## Mean nearest-neighbour distance and shear modulus of crystals of space group P3m1 that contain nitrogen

UPET calculations with PET-OMAD-S provided the mean nearest-neighbour distance and shear modulus of the 16 crystals of space group P3m1 that contain nitrogen in the table.

\begin{tabular}{lrr}
\hline
crystal & mean nearest-neighbour distance (Å) & shear modulus (GPa) \\
\hline
TiMo3CN3 & 2.140 & 197.00 \\
Hf2TiC2N & 2.219 & 172.91 \\
Sc2TaNbN4 & 2.183 & 168.11 \\
ZrHfN2 & 2.252 & 148.62 \\
HfNb2CN2 & 2.205 & 142.15 \\
HfTiVN3 & 2.114 & 140.26 \\
TiVMoN3 & 2.069 & 129.46 \\
ZrHf2MoN4 & 2.235 & 128.54 \\
HfMoN & 2.148 & 92.05 \\
ScAl4GaN6 & 1.914 & 87.12 \\
ScAl2InN4 & 1.963 & 64.68 \\
LuYGaN3 & 2.275 & 52.09 \\
CdGeN2 & 1.922 & 50.11 \\
Al4Ga2P5N & 2.245 & 39.12 \\
Y3Ga2InN6 & 2.086 & 37.64 \\
Al2GaAs2N & 2.174 & 32.92 \\
\hline
\end{tabular}

Among the crystals listed, the shear modulus gives no clear indication of the mean nearest-neighbour distance. LuYGaN3 has the largest mean nearest-neighbour distance in the table, 2.275 Å. The smallest value, 1.914 Å, belongs to ScAl4GaN6.